### Films that contain indium: minimum direct gap, ionisation energy and electron affinity

For each of 14 films that contain indium, the table gives the minimum direct gap, ionisation energy and electron affinity as calculated with r2SCAN+D3(BJ) in VASP. Each structure had first been relaxed with r2SCAN.

```
crystal            crystal structure    film  minimum direct gap (eV)  ionisation energy (eV)  electron affinity (eV)
LuInO3(0001)                     R-3   9.8 Å                      2.6                    3.90                   1.304
In2SbAs(11-20)                   R3m   4.5 Å                      1.8                    5.17                   3.613
Ga2InSbAs2(11-20)               P3m1   4.3 Å                      1.8                    5.34                   3.665
AlIn2P3(010)                      Cc  10.5 Å                      1.9                    5.55                   3.679
GaInSbP(11-20)                  P3m1   4.2 Å                      1.7                    5.44                   3.820
Ga3In2As4P(11-20)                R3m   8.2 Å                      1.5                    5.26                   3.849
GaIn2SbAs2(010)                 Imm2  12.9 Å                      0.8                    4.75                   3.920
Al2InSb3(100)                   Imm2   8.9 Å                      1.2                    5.01                   3.944
AlIn2Sb2As(010)                 Imm2  19.8 Å                      0.7                    4.78                   4.102
AlInP2(100)                    P-4m2  18.0 Å                      1.8                    5.54                   4.160
InBSb2(11-20)                   P3m1   4.0 Å                      1.0                    5.12                   4.219
InAs(110)                zinc blende   6.5 Å                      1.1                    5.13                   4.398
AlInSbP(11-20)                   R3m   6.4 Å                      0.8                    5.31                   4.643
In2O3(100)                      C2/m  17.4 Å                      1.3                    6.53                   5.252
```

Where the electron affinity is larger, the minimum direct gap is mostly smaller. In2O3(100) and AlIn2Sb2As(010) run against this: In2O3(100) has the larger electron affinity (5.252 eV against 4.102 eV), yet its minimum direct gap is larger, 1.3 eV against 0.7 eV. Of the entries, 8 contain antimony. Their mean minimum direct gap is 1.2 eV, compared with 1.7 eV for the others.